**Crystals that contain germanium: formation energy and effective hole mass**

Below are 9 crystals that contain germanium with their formation energy and effective hole mass. The values come from PBE calculations run in GPAW 26.7.0.

```
crystal,structure,formation energy (eV/atom),hole mass (mₑ)
SiGeO4,Pmn2_1,-2.04,1.34
Si2GeCO8,C2,-1.90,2.75
SiGe2SnO8,C2/c,-1.78,1.41
CdGe2SnO7,C2,-1.52,2.62
Sc2GeSe3S,Imm2,-1.24,0.50
Zr2PdPtSiGe,Pmm2,-0.90,0.49
MgGeP2,I-42d,-0.34,0.27
Si14GeSn,Amm2,0.04,0.20
Si4GeSn,Imm2,0.10,0.14
```

- Si4GeSn has the highest formation energy in the table, 0.10 eV/atom. The lowest formation energy belongs to SiGeO4, at −2.04 eV/atom.
- Crystals with a higher formation energy tend to have a smaller effective hole mass.
- Compare CdGe2SnO7 with SiGeO4. With −1.52 eV/atom against −2.04 eV/atom, CdGe2SnO7 has the higher formation energy. Its effective hole mass, however, is larger, at 2.62 mₑ against 1.34 mₑ.
- Splitting the table helps here. The 4 crystals that contain oxygen have a mean formation energy of −1.81 eV/atom, the others one of −0.47 eV/atom.